**Crystals that contain hafnium compared by effective electron mass and effective hole mass**

Calculations with PBE in CP2K 2026.2 give the effective electron mass and effective hole mass of 7 crystals that contain hafnium, collected in the table below. Before these calculations, the crystal structures had been relaxed with PBE+D3(BJ). Mean atomic mass comes straight from the formula rather than from the calculations.

| crystal | structure | electron mass (mₑ) | hole mass (mₑ) | mean atomic mass (u) |
|---|---|---|---|---|
| Hf2TiS6 | P-3m1 | 0.817 | 0.599 | 66 |
| Zr2HfSeS5 | P3m1 | 0.568 | 0.296 | 67 |
| Hf2BrN2Cl | R3m | 0.958 | 1.125 | 83 |
| Hf2SeS3 | P3m1 | 0.560 | 0.300 | 89 |
| ZrHf3Se4S4 | P3m1 | 0.502 | 0.295 | 89 |
| Hf3Sn3TeSe5S6 | P31m | 0.518 | 0.305 | 89 |
| HfSeS | P3m1 | 0.511 | 0.305 | 97 |

Looking at effective electron mass alone, Hf2BrN2Cl leads with 0.958 mₑ, and ZrHf3Se4S4 trails with 0.502 mₑ. By and large, the larger the effective electron mass, the lower the mean atomic mass. The tendency has exceptions, among them Hf2BrN2Cl and Hf2TiS6. Although the effective electron mass of Hf2BrN2Cl is larger, at 0.958 mₑ against 0.817 mₑ, its mean atomic mass is higher: 83 u against 66 u.